Calculated band gaps of crystals of space group P3m1 that contain phosphorus

The following table holds calculated values of the band gaps for 10 crystals of space group P3m1 that contain phosphorus. The calculations were done with WC in FLEUR. Structural relaxation had been carried out beforehand with PBE. The column with the mean atomic mass is given by the formula alone and is not a calculated result.

```
crystal    band gap (eV)  mean atomic mass (u)
AlGa2AsP2          1.157                  50.5
Al2GaAs2P          1.031                  50.8
AlIn2P3            0.954                  58.3
Ga2AsP             0.605                  61.3
GaIn2P3            0.328                  65.4
InBAsP             0.000                  57.9
AlGa2SbP2          0.000                  58.4
GaInAsP            0.000                  72.6
In2AsP             0.000                  83.9
In2SbP             0.000                  95.6
```

A tendency can be seen for the band gap to be smaller where the mean atomic mass is higher. Against this tendency, Ga2AsP has a higher mean atomic mass than InBAsP (61.3 u against 57.9 u) and still a larger band gap (0.605 eV against 0.000 eV). For the 4 crystals that contain aluminium, the mean band gap is 0.785 eV. For the remaining ones, it is 0.155 eV.